Calculated defect formation energy and maximum gap near the Fermi level for point defects in crystals that contain strontium

This table covers 8 point defects in crystals that contain strontium. Its columns give the defect formation energy and maximum gap near the Fermi level. The numbers come from r2SCAN calculations run in GPAW 26.7.0.

| crystal | crystal structure | defect | defect formation energy (eV) | max. gap near the Fermi level (eV) |
|---|---|---|---|---|
| SrCaTi2O6 | I-42m | Ti vacancy, cell of 39 atoms | 16.523 | 2.02 |
| SrO | rock salt | Sr interstitial, cell of 33 atoms | 7.395 | 3.80 |
| SrWO4 | I4_1/a | O vacancy, cell of 23 atoms | 5.698 | 2.59 |
| CsSrCl3 | Cmcm | Cl vacancy (5-fold site), cell of 29 atoms | 4.912 | 4.35 |
| SrZn2P2 | P-3m1 | Zn vacancy, cell of 29 atoms | 2.718 | 1.03 |
| SrGa2Te4 | Cccm | Te vacancy (site 1 of 2), cell of 27 atoms | 2.160 | 0.75 |
| Sr3P4 | Fdd2 | P vacancy (7-fold site), cell of 27 atoms | 2.086 | 1.08 |
| Sr2Si | Pnma | H interstitial, cell of 25 atoms | 0.352 | 0.82 |

There is a tendency in the table. Crystals with a higher defect formation energy generally show a larger maximum gap near the Fermi level. It holds for most crystals, but not necessarily for all. Not every crystal follows this trend. Compare the Ti vacancy in SrCaTi2O6 with the Cl vacancy in CsSrCl3. The Ti vacancy in SrCaTi2O6 has the higher defect formation energy of the two, 16.523 eV against 4.912 eV. Yet its maximum gap near the Fermi level is smaller, 2.02 eV against 4.35 eV. Now split the table into two groups. 3 crystals contain oxygen. Their mean defect formation energy is 9.872 eV. The remaining crystals have a mean defect formation energy of 2.446 eV.

We treat only neutral defects. The defect energies are given for exchange of atoms with the pure elements.